**Minimum direct gaps in a set of crystals of space group R-3**

The minimum direct gaps shown below were not measured but calculated, with r2SCAN in Quantum ESPRESSO 7.5, for 10 crystals of space group R-3. It is important to know that the atomic positions and cell shapes came from an earlier relaxation with PBE. We should keep in mind that the mean atomic mass is fixed by the formula and is therefore not a calculated result.

| crystal | minimum direct gap (eV) | mean atomic mass (u) |
|---|---|---|
| LiTaO3 | 4.585 | 47 |
| La4Zr3O12 | 4.519 | 54 |
| LaMg2TaO6 | 4.449 | 46 |
| LiNbO3 | 4.394 | 30 |
| Ba2LaTaO6 | 3.925 | 69 |
| La2MgTiO6 | 3.876 | 45 |
| La2TiZnO6 | 3.732 | 49 |
| BePdF6 | 1.839 | 29 |
| Hf8O13 | 0.945 | 78 |
| Zr8O13 | 0.853 | 45 |

Sorting the table by minimum direct gap leaves the values of mean atomic mass in no recognisable order, so the two appear unrelated in this set. If we sort the table by minimum direct gap, LiTaO3 comes out on top with 4.585 eV, and Zr8O13 sits at the bottom with 0.853 eV.